Films with (11-20) faces: electron affinity, ionisation energy and minimum direct gap

We calculated electron affinity, ionisation energy and minimum direct gap for 6 films with (11-20) faces with BEEF-vdW, using VASP. The table gives the results. All structures had been relaxed with HSE06 before these calculations.

| crystal | crystal structure | film | electron affinity (eV) | ionisation energy (eV) | minimum direct gap (eV) |
|---|---|---|---|---|---|
| La2MgHfO6(11-20) | R-3 | 11.4 Å | 2.5 | 6.1 | 3.67 |
| AlBPN(11-20) | P3m1 | 4.7 Å | 4.1 | 5.7 | 1.69 |
| InHgPSe(11-20) | R3m | 10.5 Å | 4.8 | 5.6 | 0.80 |
| In4AsP3(11-20) | R3m | 10.5 Å | 4.4 | 5.4 | 0.99 |
| KZnP(11-20) | P6_3/mmc | 8.1 Å | 2.8 | 4.0 | 1.24 |
| Mg3N2(11-20) | R-3c | 8.1 Å | 2.8 | 3.2 | 0.40 |

In most cases, the minimum direct gap increases as the ionisation energy does. Against this tendency, InHgPSe(11-20) has a higher ionisation energy than KZnP(11-20) (5.6 eV against 4.0 eV) and still a smaller minimum direct gap (0.80 eV against 1.24 eV).